Using PBEsol in the unnamed plane-wave code, we computed the band gap, ionisation energy and electron affinity of 6 films with (111) faces. The table summarizes what came out.

| crystal | crystal structure | film | band gap (eV) | ionisation energy (eV) | electron affinity (eV) |
|---|---|---|---|---|---|
| Mg2C(111) | antifluorite | 18.8 Å | 0.9 | 3.0 | 2.16 |
| Cs2TeCl6(111) | Fm-3m | 18.1 Å | 2.6 | 6.1 | 3.43 |
| Ge(111) | diamond | 13.1 Å, H-capped | 0.3 | 4.4 | 4.03 |
| Cu2O(111) | Pn-3m | 4.9 Å | 0.8 | 5.2 | 4.44 |
| MoO2(111) | – | 8 Å, O at the surface | 0.1 | 4.7 | 4.52 |
| Ag2O(111) | Pn-3m | 8.1 Å | 0.6 | 5.1 | 4.56 |

Sorting by electron affinity and by band gap gives broadly opposite orders, since crystals with a larger electron affinity tend to have a smaller band gap. When Cs2TeCl6(111) and Mg2C(111) are compared, the tendency is reversed: Cs2TeCl6(111) has the larger electron affinity, 3.43 eV against 2.16 eV, yet its band gap is larger, 2.6 eV against 0.9 eV. Splitting the table by whether the crystals contain oxygen gives a mean electron affinity of 4.51 eV for those 3 crystals and 3.21 eV for the rest.